The degree of spin polarisation near the Fermi level and density of states near the Fermi level of crystals of space group I4/mmm that contain cobalt

Calculations with PBEsol in VASP 6.6.1 gave the degree of spin polarisation near the Fermi level and density of states near the Fermi level of 10 crystals of space group I4/mmm that contain cobalt, which are collected in the table below.

```
crystal,degree of spin polarisation (%),DOS within 0.2 eV of the Fermi level (states/eV per atom)
Fe2Co,35.6,1.72
Mn5Co3,3.0,1.57
NdCo2Ge2,56.5,1.41
CoNi8,76.9,1.40
Fe2CoNi2,37.9,1.10
Fe4Co4N,53.4,1.02
Co3Pd2,67.9,0.98
BaCo2P2,23.6,0.80
K2CoF4,99.9,0.70
La2Co2Se2O3,25.0,0.59
```

Within this table, the degree of spin polarisation near the Fermi level showed no consistent dependence on the density of states near the Fermi level. Of the crystals in the table, Fe2Co had the highest density of states near the Fermi level, at 1.72 states/eV per atom, and La2Co2Se2O3 the lowest, at 0.59 states/eV per atom.